**Point defects in crystals that contain zinc: calculated distance to the site's neighbours, maximum gap near the Fermi level and change in volume per atom**

The distance to the site's neighbours, maximum gap near the Fermi level and change in volume per atom shown here for 13 point defects in crystals that contain zinc were not measured but calculated, with PBE as implemented in the unnamed plane-wave code.

```
crystal,crystal structure,defect,mean distance to neighbours (Å),max. gap near the Fermi level (eV),change in volume (%)
Mg2Zn3O5,Imm2,"Ag-doped, cell of 30 atoms",2.232,0.930,1.851
V2ZnO6,C2,"Hf-doped, cell of 36 atoms",1.943,2.398,2.879
Li4Zn4AsP3,P-43m,"Sn-doped, cell of 48 atoms",2.630,0.721,1.452
ZnS,P6_3mc,"Cl-doped, cell of 36 atoms",2.592,1.741,2.385
Mg2Zn5O7,R3m,"Cu-doped, cell of 42 atoms",2.011,0.354,-0.109
MgZnO2,P-4m2,"Ga-doped, cell of 32 atoms",1.911,1.761,0.921
KZnF3,cubic perovskite,"Cu-doped, cell of 40 atoms",2.065,2.383,-0.265
Zn3Hg2PbSe6,Cm,"Al-doped, cell of 36 atoms",2.450,1.079,-0.708
MgZnSiGeO6,R3,"Cd-doped, cell of 40 atoms",2.265,3.029,2.585
Zn3CdO4,Pm,"Al-doped, −1.5% biaxial strain in the (001) plane, cell of 32 atoms",1.803,0.415,-0.173
ZnSnO3,C2/m,"Bi-doped, cell of 30 atoms",2.276,1.687,2.064
ZnCdSeS,P3m1,"Ga-doped, cell of 36 atoms",2.562,0.311,1.248
ZnO,wurtzite,25% Mg,1.989,1.162,-0.263
```

Of the crystals in the table, Sn-doped Li4Zn4AsP3 had the largest distance to the site's neighbours, at 2.630 Å, and Al-doped Zn3CdO4 the smallest, at 1.803 Å. Ordering the crystals by change in volume per atom did not bring their distance to the site's neighbours into any evident pattern. Averaged over the 8 crystals that contain oxygen, the distance to the site's neighbours was 2.054 Å, compared with 2.460 Å for the remaining crystals.